# Table of band gap and mean nearest-neighbour distance: crystals that contain sulfur

We ran PBEsol calculations in GPAW for 17 crystals that contain sulfur, and the table shows the resulting band gap and mean nearest-neighbour distance.

```
crystal        structure  band gap (eV)  mean nearest-neighbour distance (Å)
ZrSiS             P4/nmm           0.00                                2.585
Ba2HfVS6           P-3m1           0.00                                2.584
Co2SeS             P-6m2           0.00                                2.341
WSnTe2S2            Imm2           0.00                                2.551
Ti2FeS4           spinel           0.00                                2.261
Ge4SeS7              R3m           0.00                                2.419
GeSnSeS3            Ima2           0.00                                2.471
In2BiSbSe2S2          Cm           0.00                                2.866
MgHgS2            P4/mmm           0.00                                2.677
Zn6Cd6TeSe2S9       P31m           0.95                                2.394
BeCd2S3             P3m1           1.50                                2.306
LiY3Te2S3          P-62m           1.52                                2.539
SrMgSO               R3m           2.21                                2.492
Na2SrSiS4            I-4           2.44                                2.415
NaLaS2              R-3m           2.45                                2.893
Mg4Se3S             P3m1           2.66                                2.519
Mg2SeS             I-42d           2.83                                2.481
```

For these crystals, band gap and mean nearest-neighbour distance vary largely independently of each other. If you sort by mean nearest-neighbour distance, NaLaS2 comes out on top with 2.893 Å, while Ti2FeS4 sits at the bottom with 2.261 Å.